Comparison of crystals of space group Imm2 by calculated formation energies

Calculations with PBEsol in Quantum ESPRESSO were carried out for 8 crystals of space group Imm2. The resulting formation energies are summarized in the table. The column of mean atomic masses is given by the formula of each crystal rather than by the calculations.

| crystal | formation energy (eV/atom) | mean atomic mass (u) |
|---|---|---|
| BaSrZnO3 | -2.217 | 56.39 |
| In5Ni6Pd | -0.162 | 86.06 |
| Al2Ga3Sb4As | -0.150 | 82.51 |
| SrCaRu2O6 | -1.891 | 42.58 |
| GeSnPb4C4 | 1.181 | 106.82 |
| Ga2B3P5 | -0.255 | 32.67 |
| CoNiPt | -0.073 | 104.24 |
| Al5Ga2InAs2N6 | -0.631 | 38.94 |

Values of the formation energy range from -2.217 eV/atom for BaSrZnO3 to 1.181 eV/atom for GeSnPb4C4. Crystals with a higher mean atomic mass tend to have a higher formation energy as well. One deviation is seen for BaSrZnO3 compared with Ga2B3P5: the mean atomic mass is higher for BaSrZnO3 (56.39 u) than for Ga2B3P5 (32.67 u), whereas the formation energy of BaSrZnO3 (-2.217 eV/atom) is lower than that of Ga2B3P5 (-0.255 eV/atom).